# Results for crystals of two elements (density, minimum direct gap and mean nearest-neighbour distance)

I calculated the density, minimum direct gap and mean nearest-neighbour distance of 15 crystals of two elements with RPBE, using GPAW 26.7.0, and the values are collected in the table below. Keep in mind that the mean atomic mass is not a computed result. It is fixed by the composition.

```
crystal	structure	mean atomic mass (u)	density (g/cm³)	minimum direct gap (eV)	mean nearest-neighbour distance (Å)
PbS	rock salt	119.6	7.10	0.645	3.036
InP	zinc blende	72.9	4.47	0.440	2.601
ZnSe	wurtzite	72.2	4.90	1.219	2.512
AlAs	zinc blende	51.0	3.51	1.705	2.502
OsAs2	Pnnm	113.4	10.68	0.886	2.479
SiGe	R-3m	50.4	3.71	0.385	2.437
ZnS	wurtzite	48.7	3.87	2.086	2.385
TiO2	Pa-3	26.6	4.41	1.732	2.016
GaN	wurtzite	41.9	5.60	1.492	2.003
TiO2	I4_1/amd	26.6	3.68	2.412	1.964
SiC	P3m1	20.0	3.11	2.872	1.907
Cu2O	Pn-3m	47.7	5.64	0.377	1.898
TiO2	P4_2/nmc	26.6	4.10	2.680	1.895
SiC3	P3m1	16.0	3.19	3.093	1.662
SiO2	C222_1	20.0	2.06	5.509	1.639
```

Where the mean nearest-neighbour distance is larger, the mean atomic mass is mostly higher as well. I'd point out TiO2 (Pa-3) and Cu2O as a counterexample. TiO2 (Pa-3) has a mean nearest-neighbour distance of 2.016 Å and Cu2O one of 1.898 Å, while their mean atomic masses are 26.6 u and 47.7 u, so the mean atomic mass of TiO2 (Pa-3) is lower. The same happens with ZnSe and OsAs2. The mean nearest-neighbour distance is 2.512 Å for ZnSe and 2.479 Å for OsAs2, so the mean nearest-neighbour distance of ZnSe is larger, and still the mean atomic mass of ZnSe (72.2 u) is lower than that of OsAs2 (113.4 u). Of all the crystals here, PbS has the largest mean nearest-neighbour distance, 3.036 Å, and SiO2 the smallest mean nearest-neighbour distance, 1.639 Å.